In the table, 14 crystals that contain aluminium are given with their minimum direct gaps, which were obtained from TPSS calculations in VASP. All structures had been relaxed beforehand, with LDA. The mean atomic mass is not a calculated result but follows from the formula.

```json
[
  {"crystal": "YAl3O6", "structure": "R3", "minimum direct gap (eV)": 5.4, "mean atomic mass (u)": 26.6},
  {"crystal": "La2AlGaO6", "structure": "R-3", "minimum direct gap (eV)": 4.5, "mean atomic mass (u)": 47.1},
  {"crystal": "AlP", "structure": "zinc blende", "minimum direct gap (eV)": 3.7, "mean atomic mass (u)": 29.0},
  {"crystal": "Al3InN4", "structure": "Cmmm", "minimum direct gap (eV)": 3.7, "mean atomic mass (u)": 31.5},
  {"crystal": "ScZnAlO4", "structure": "R3m", "minimum direct gap (eV)": 3.4, "mean atomic mass (u)": 28.8},
  {"crystal": "YAlGa2N4", "structure": "Pm", "minimum direct gap (eV)": 2.2, "mean atomic mass (u)": 38.9},
  {"crystal": "ZnAlInO4", "structure": "R3m", "minimum direct gap (eV)": 2.0, "mean atomic mass (u)": 38.7},
  {"crystal": "Sr2NbAlO6", "structure": "P4/mmm", "minimum direct gap (eV)": 1.2, "mean atomic mass (u)": 39.1},
  {"crystal": "Al4InSbAs4", "structure": "Imm2", "minimum direct gap (eV)": 1.1, "mean atomic mass (u)": 64.4},
  {"crystal": "Al3GaSb4", "structure": "P-4m2", "minimum direct gap (eV)": 1.0, "mean atomic mass (u)": 79.7},
  {"crystal": "AlIn2As2P", "structure": "Cm", "minimum direct gap (eV)": 1.0, "mean atomic mass (u)": 72.9},
  {"crystal": "Al2Ga2InAs5", "structure": "Imm2", "minimum direct gap (eV)": 1.0, "mean atomic mass (u)": 68.3},
  {"crystal": "InAlN2", "structure": "P3m1", "minimum direct gap (eV)": 1.0, "mean atomic mass (u)": 42.5},
  {"crystal": "YAlGa2As4", "structure": "Pm", "minimum direct gap (eV)": 1.0, "mean atomic mass (u)": 69.4}
]
```

Crystals with a larger minimum direct gap tend to have a lower mean atomic mass. La2AlGaO6 and ZnAlInO4 go against this. Although the minimum direct gap of La2AlGaO6 (4.5 eV) is larger than that of ZnAlInO4 (2.0 eV), a higher mean atomic mass is obtained for La2AlGaO6: 47.1 u against 38.7 u.

The tendency is also broken by Al4InSbAs4 and InAlN2. With 1.1 eV, the minimum direct gap of Al4InSbAs4 is larger than the 1.0 eV of InAlN2, whereas its mean atomic mass of 64.4 u is higher than the 42.5 u of InAlN2. A mean minimum direct gap of 1.0 eV is found for the 4 crystals that contain arsenic, compared with 2.8 eV for the rest.